### Mean nearest-neighbour distance and band gap of crystals that contain oxygen

The table lists mean nearest-neighbour distance and band gap for 16 crystals that contain oxygen, calculated with optB86b-vdW in VASP 6.6.1.

```json
[
  {"crystal": "BaZrO3 (cubic perovskite)", "mean nearest-neighbour distance (Å)": 2.275, "band gap (eV)": 3.226},
  {"crystal": "ZrGeO4 (P-4m2)", "mean nearest-neighbour distance (Å)": 1.959, "band gap (eV)": 1.006},
  {"crystal": "WO3 (ReO3 type)", "mean nearest-neighbour distance (Å)": 1.911, "band gap (eV)": 0.491},
  {"crystal": "Y3AlO (Pm-3m)", "mean nearest-neighbour distance (Å)": 2.544, "band gap (eV)": 0.000},
  {"crystal": "HfO2 (P4_2/nmc)", "mean nearest-neighbour distance (Å)": 2.064, "band gap (eV)": 4.642},
  {"crystal": "HfPbO3 (P4mm)", "mean nearest-neighbour distance (Å)": 2.149, "band gap (eV)": 2.312},
  {"crystal": "TiGeO3 (cubic perovskite)", "mean nearest-neighbour distance (Å)": 2.093, "band gap (eV)": 2.020},
  {"crystal": "HfPbSO2 (P4/mmm)", "mean nearest-neighbour distance (Å)": 2.326, "band gap (eV)": 1.452},
  {"crystal": "NaWO3 (cubic perovskite)", "mean nearest-neighbour distance (Å)": 2.112, "band gap (eV)": 0.000},
  {"crystal": "Na3ClO (Pm-3m)", "mean nearest-neighbour distance (Å)": 2.431, "band gap (eV)": 2.151},
  {"crystal": "SiO2 (P6_222)", "mean nearest-neighbour distance (Å)": 1.619, "band gap (eV)": 5.523},
  {"crystal": "BaMg2O3 (Immm)", "mean nearest-neighbour distance (Å)": 2.155, "band gap (eV)": 3.256},
  {"crystal": "SnO2 (Pbcn)", "mean nearest-neighbour distance (Å)": 2.051, "band gap (eV)": 1.144},
  {"crystal": "KNbO3 (R-3)", "mean nearest-neighbour distance (Å)": 2.059, "band gap (eV)": 3.939},
  {"crystal": "HfSn3O8 (Cmmm)", "mean nearest-neighbour distance (Å)": 2.192, "band gap (eV)": 0.899},
  {"crystal": "Ba2GeSnO6 (P4/mmm)", "mean nearest-neighbour distance (Å)": 2.147, "band gap (eV)": 0.000}
]
```

The band gap does not follow the mean nearest-neighbour distance in any clear way here. For the 3 crystals that contain tin, the band gap averages 0.681 eV. The remaining crystals average 2.309 eV.